### Computed lattice parameter a, formation energy, band gap and density for crystals with the half-Heusler structure

For 13 crystals with the half-Heusler structure, we calculated the lattice parameter a, formation energy, band gap and density. The calculations used rSCAN and were carried out in VASP.

```
crystal  a (Å)  formation energy (eV/atom)  band gap (eV)  density (g/cm³)
HfNF     5.112                     −2.7316           4.41             10.5
ZrNF     5.173                     −2.6696           3.63              6.0
TiNF     4.890                     −2.1297           1.88              4.6
HfPtSi   6.062                     −1.1101           1.45             12.0
HfPtGe   6.128                     −1.0706           1.29             12.9
TiPtGe   5.949                     −0.9577           1.06             10.0
VIrSi    5.715                     −0.7319           0.46              9.7
NiPtSi   5.501                     −0.6068           0.00             11.2
TiNiSb   5.907                     −0.5585           0.00              7.4
VCoSi    5.377                     −0.5467           0.79              5.9
VPtSi    5.792                     −0.5359           0.00              9.4
TiRuSb   6.121                     −0.5310           0.00              7.8
VRuSi    5.684                     −0.2965           0.00              6.5
```

The band gap and the formation energy mostly pull in opposite directions. A larger band gap usually comes with a lower formation energy. The tendency does not hold for VCoSi and NiPtSi. Of the two, VCoSi has the larger band gap, at 0.79 eV compared with 0.00 eV. But its formation energy of −0.5467 eV/atom is higher than the −0.6068 eV/atom of NiPtSi.